Density of states near the Fermi level and work function for a set of films that contain molybdenum

Below are the density of states near the Fermi level and work function of 10 films that contain molybdenum. The values are results of PBEsol calculations carried out with VASP.

| crystal | crystal structure | film | DOS within 0.2 eV of the Fermi level (states/eV per atom) | work function (eV) |
|---|---|---|---|---|
| ReMoTe2S2(110) | Imm2 | 15.1 Å | 0.306 | 4.7 |
| W3MoSi8(010) | Cmmm | 3.9 Å | 1.089 | 4.5 |
| Fe2CoMo(110) | – | 8 Å, Mo at the surface | 1.270 | 4.9 |
| W2MoN3(11-20) | P-6m2 | 4.3 Å | 0.636 | 4.4 |
| Nb2Mo3(100) | C2/m | 19.4 Å | 0.633 | 3.7 |
| TiTaMo2(010) | Imm2 | 4.4 Å | 1.361 | 4.5 |
| Al4RuMo(010) | Cmmm | 12.7 Å | 0.619 | 3.9 |
| NbWMo(100) | Fmm2 | 7.9 Å | 1.007 | 4.1 |
| MoC(110) | zinc blende | 4.9 Å | 0.387 | 4.8 |
| Nb3Co2Mo(110) | Fmm2 | 6.4 Å | 1.242 | 4.3 |

No clear relation between the density of states near the Fermi level and the work function can be seen in this table. Of all crystals in the table, Fe2CoMo(110) has the largest work function, at 4.9 eV. Nb2Mo3(100) has the smallest, at 3.7 eV. Averaged over the 3 crystals that contain niobium, the work function is 4.0 eV, compared with 4.5 eV for the remaining crystals.